**Properties of crystals of two elements: mean nearest-neighbour distance, density and density of states near the Fermi level**

The following entries cover 10 crystals of two elements. Their mean nearest-neighbour distance, density and density of states near the Fermi level are calculated values, obtained with r2SCAN+SOC in the unnamed plane-wave code. The mean atomic mass requires no calculation beyond the formula itself.

```
crystal           mean nearest-neighbour distance (Å)  density (g/cm³)  mean atomic mass (u)  DOS within 0.2 eV of the Fermi level (states/eV per atom)
Ta2C (CdI2 type)                                 2.19            15.01                 124.6                                                        0.2
Pt2Si (P-62m)                                    2.41            15.92                 139.4                                                        0.2
TaP (P-62m)                                      2.43             9.86                 106.0                                                        0.3
TiP (P6_3/mmc)                                   2.46             4.23                  39.4                                                        0.4
ScCu3 (I4/mmm)                                   2.67             7.05                  58.9                                                        0.4
VMo2 (I4/mmm)                                    2.67             9.11                  80.9                                                        0.5
V5Ir (Cmmm)                                      2.54             9.35                  74.5                                                        0.7
V5Al (Cmmm)                                      2.51             5.74                  46.9                                                        0.9
Ba3P (P6_3/mcm)                                  3.14             3.12                 110.7                                                        0.9
Ti4W5 (P-3m1)                                    2.62            12.81                 123.4                                                        1.2
```

The mean nearest-neighbour distance is largest for Ba3P and smallest for Ta2C, the two values being 3.14 Å and 2.19 Å. There is a general tendency for the density of states near the Fermi level to be higher in crystals with a larger mean nearest-neighbour distance. One exception is ScCu3: its mean nearest-neighbour distance of 2.67 Å is larger than the 2.51 Å of V5Al, but its density of states near the Fermi level, 0.4 states/eV per atom, is lower than that of V5Al, 0.9 states/eV per atom.